The table below lists the maximum zone-centre phonon frequency without LO shift, mean nearest-neighbour distance and effective electron mass of 6 crystals that contain titanium, calculated with PBEsol in VASP 6.6.1.

```
crystal             max. phonon at Γ, no LO shift (cm⁻¹)  mean nearest-neighbour distance (Å)  electron mass (mₑ)
TiSiO4 (P6_3mc)                                     1129                               1.6551                2.80
CaTi2SnO6 (P4/mmm)                                   814                               2.0867                0.59
SrTiO3 (Imma)                                        820                               2.0797                0.58
ZrTiO4 (Pmma)                                        673                               1.9816                0.71
TiSiO4 (P2_1/c)                                      846                               1.8015                1.50
BaTiO3 (P4mm)                                        523                               2.0891                0.59
```

- Of all entries, BaTiO3 had the largest mean nearest-neighbour distance (2.0891 Å) and TiSiO4 (P6_3mc) the smallest (1.6551 Å).
- A higher maximum zone-centre phonon frequency without LO shift mostly went together with a smaller mean nearest-neighbour distance.
- The trend did not hold for CaTi2SnO6 compared with ZrTiO4. Although CaTi2SnO6 had the higher maximum zone-centre phonon frequency without LO shift (814 cm⁻¹ versus 673 cm⁻¹), its mean nearest-neighbour distance (2.0867 Å) was larger than that of ZrTiO4 (1.9816 Å).